# Calculated minimum direct gap, electron affinity and mean nearest-neighbour distance of films with (010) faces

This table records the minimum direct gap, electron affinity and mean nearest-neighbour distance calculated for 12 films with (010) faces. CP2K 2026.2 was used with optB88-vdW throughout.

```
crystal           crystal structure                    film  minimum direct gap (eV)  electron affinity (eV)  mean nearest-neighbour distance (Å)
PtI2(010)                    P2_1/c                  12.8 Å                    0.499                    5.37                                 2.65
RbAuI3(010)                    C2/m                  11.8 Å                    0.635                    5.41                                 2.90
Sc2GeTe2Se2(010)               Imm2                   8.7 Å                    0.779                    4.34                                 2.69
Hf3Sn3Se4O8(010)                  –  7 Å, Se at the surface                    0.885                    5.51                                 2.15
SnS(010)                       Pnma                   8.0 Å                    1.119                    4.00                                 2.58
Hf3Sn3S4O8(010)                   –   7 Å, S at the surface                    1.488                    5.76                                 2.12
Al4SbAs2P(010)                   Cm                   8.1 Å                    1.501                    4.05                                 2.44
CsI3(010)                      Pnma                  10.2 Å                    1.539                    4.34                                 3.21
Li2O(010)                      Pnma                   4.6 Å                    2.244                    1.70                                 1.84
HfSnO4(010)                       –   7 Å, O at the surface                    2.261                    5.85                                 2.01
ZrTiO4(010)                P2_12_12                  12.8 Å                    2.686                    4.21                                 1.92
LaCO(010)                      C2/m                   5.9 Å                    2.911                    1.70                                 1.96
```

No crystal in the table had a minimum direct gap above that of LaCO(010), which was 2.911 eV, or below that of PtI2(010), which was 0.499 eV. Crystals with a larger minimum direct gap mostly had a smaller mean nearest-neighbour distance.

CsI3(010) and Hf3Sn3Se4O8(010) went against this. With a minimum direct gap of 1.539 eV, CsI3(010) exceeded Hf3Sn3Se4O8(010), at 0.885 eV, yet the mean nearest-neighbour distance of CsI3(010) was 3.21 Å and thus larger than the 2.15 Å of Hf3Sn3Se4O8(010). Splitting the table into the 6 crystals that contain oxygen and the rest gave mean minimum direct gaps of 2.079 eV and 1.012 eV.